Calculations with PBEsol in VASP give the formation energies listed below for 17 crystals that contain tungsten. The mean atomic mass is given by the formula of each crystal and does not come from the calculations.

| crystal | structure | formation energy (eV/atom) | mean atomic mass (u) |
|---|---|---|---|
| NbWBr2N2 | P-6m2 | 0.02 | 77.43 |
| TaNbW2Si8 | Cmmm | −0.49 | 72.18 |
| CaW2PbS6 | P4/mmm | −0.51 | 80.73 |
| Ni3WO6 | R3 | −1.28 | 45.59 |
| WMo2N3 | P6_3/mmc | −0.56 | 69.63 |
| W4Mo | R-3m | 0.00 | 166.26 |
| Hf2Ta2WC5 | Imm2 | −0.68 | 96.28 |
| Sr5W5Si6 | Cm | 0.21 | 95.36 |
| WMoSi4 | I4_1/amd | −0.53 | 65.36 |
| W2MoGe6 | C222 | −0.03 | 99.93 |
| CoW | CsCl type | 0.30 | 121.39 |
| Ta5W5N12 | P321 | −0.84 | 90.55 |
| W2Mo2Si5Ge3 | Pm | −0.35 | 76.49 |
| Al4In2WO12 | P1 | −2.44 | 37.55 |
| W3GeSn2O15 | Cm | −1.87 | 52.46 |
| TiAlCo8W2 | P3m1 | −0.15 | 76.17 |
| Co3Ni3W2 | Pmmm | −0.03 | 90.07 |

The highest formation energy in the table belongs to CoW, at 0.30 eV/atom, and the lowest to Al4In2WO12, at −2.44 eV/atom. On the whole, a higher formation energy goes together with a higher mean atomic mass in this table. The tendency does not hold for every pair. For TiAlCo8W2, the formation energy is higher than for Hf2Ta2WC5 (−0.15 eV/atom and −0.68 eV/atom), but the mean atomic mass is lower (76.17 u and 96.28 u). The mean formation energy is −1.86 eV/atom for the 3 crystals that contain oxygen and −0.26 eV/atom for the others.

Calculations of this kind do not show whether all of these crystals can be made, and some of them exist only on paper.